Below are 8 films that contain magnesium. Their band gap and electron affinity were computed at the PBEsol+D3(BJ) level with SIESTA. All crystal structures had been optimized with PBE before the calculations.

```
crystal            crystal structure    film  band gap (eV)  electron affinity (eV)
MgBe3O4(010)                      Cm   5.7 Å            4.4                   1.749
Mg2ZnO3(010)                    Immm   4.3 Å            2.5                   2.479
Mg2SeS(11-20)                    R3m   6.2 Å            2.8                   3.071
MgPbO2(100)                   P4/nmm   6.4 Å            2.1                   3.308
MgZn3Se2S2(11-20)               P3m1  10.0 Å            2.3                   3.601
MgZn3O4(11-20)                  P3m1   8.2 Å            1.8                   4.062
MgSnAs2(110)                   I-42d   4.3 Å            1.2                   4.166
MgZn2CdO4(11-20)                P3m1   6.7 Å            1.5                   4.344
```

Of all the crystals, MgBe3O4(010) has the largest band gap, with 4.4 eV. At the other end stands MgSnAs2(110), with 1.2 eV. Next we compare the electron affinity with the band gap. Crystals with a larger electron affinity mostly have a smaller band gap. An exception to the trend: Mg2SeS(11-20) has a larger electron affinity than Mg2ZnO3(010) (3.071 eV against 2.479 eV), but a larger band gap (2.8 eV against 2.5 eV).